**Crystals of four elements, calculated elastic constant C11 and volume per atom**

The elastic constant C11 and volume per atom given here for 13 crystals of four elements were calculated, with PBEsol as the method and VASP 6.6.1 as the code. Keep in mind that the mean atomic mass comes from the formula alone, not from the calculations.

| crystal | structure | C11 (GPa) | volume per atom (Å³) | mean atomic mass (u) |
|---|---|---|---|---|
| GaAuHg2Te4 | I-4 | 61.1 | 32.0 | 147.3 |
| BaSrBiCl | P4/mmm | 48.6 | 36.9 | 117.3 |
| SnPb2SeS2 | I4/mmm | 98.1 | 25.8 | 112.7 |
| In6SbAs2P3 | P-4m2 | 98.8 | 27.8 | 87.8 |
| LiCdPdSn | F-43m | 100.3 | 17.2 | 86.1 |
| La2Al3Ga3Pd4 | P6/mmm | 175.3 | 18.1 | 82.8 |
| AlGaAu2O4 | R-3m | 284.8 | 11.5 | 69.3 |
| ZrHf2TiN4 | I-4m2 | 618.9 | 11.0 | 69.0 |
| Al4GaSb2As3 | R3m | 109.9 | 25.4 | 64.6 |
| LiMgCdPd | F-43m | 88.2 | 16.5 | 62.5 |
| Ba2ZrTiO6 | P4mm | 303.7 | 13.8 | 51.0 |
| Sr2ZrTiO6 | P4/mmm | 309.3 | 13.0 | 41.0 |
| Ca2ZrSnO6 | P4/mmm | 276.5 | 13.4 | 38.6 |

As a rule, the volume per atom tends to be smaller where the elastic constant C11 is higher. An example that does not fit is Al4GaSb2As3, whose elastic constant C11 (109.9 GPa) is higher than that of LiMgCdPd (88.2 GPa), although its volume per atom (25.4 Å³) is larger than that of LiMgCdPd (16.5 Å³). Averaged over the 3 crystals that contain titanium, the elastic constant C11 is 410.6 GPa. For the rest it is 134.2 GPa.